The calculations cover 9 crystals that contain oxygen. They were run with PBEsol in SIESTA. The table collects the resulting band gaps. These calculations use structures that were relaxed with r2SCAN. Mean atomic mass needs no calculation of the crystal. The formula fixes it.

```json
[
  {"crystal": "WMoS3O (Imma)", "mean atomic mass (u)": 65, "band gap (eV)": 0.00},
  {"crystal": "NaLaPb2O6 (P4/mmm)", "mean atomic mass (u)": 67, "band gap (eV)": 0.00},
  {"crystal": "Ba2TiPbO6 (P4/mmm)", "mean atomic mass (u)": 63, "band gap (eV)": 0.57},
  {"crystal": "NaLaSn2O6 (P4/mmm)", "mean atomic mass (u)": 50, "band gap (eV)": 1.37},
  {"crystal": "Hf3TiO8 (Cmmm)", "mean atomic mass (u)": 59, "band gap (eV)": 1.67},
  {"crystal": "KTaO3 (Pnma)", "mean atomic mass (u)": 54, "band gap (eV)": 1.72},
  {"crystal": "SiGeO4 (P312)", "mean atomic mass (u)": 27, "band gap (eV)": 4.39},
  {"crystal": "Si2GeO6 (C222)", "mean atomic mass (u)": 25, "band gap (eV)": 4.61},
  {"crystal": "Lu2Si2O7 (Fd-3m)", "mean atomic mass (u)": 47, "band gap (eV)": 5.00}
]
```

The mean band gap is 4.67 eV for the 3 crystals that contain silicon. It is 0.89 eV for the others. A higher mean atomic mass usually means a smaller band gap in this table. The link is a tendency, not an exact one. An exception appears with Hf3TiO8 and NaLaSn2O6. Of the two, Hf3TiO8 has the higher mean atomic mass: 59 u versus 50 u. Its band gap, however, is larger: 1.67 eV versus 1.37 eV.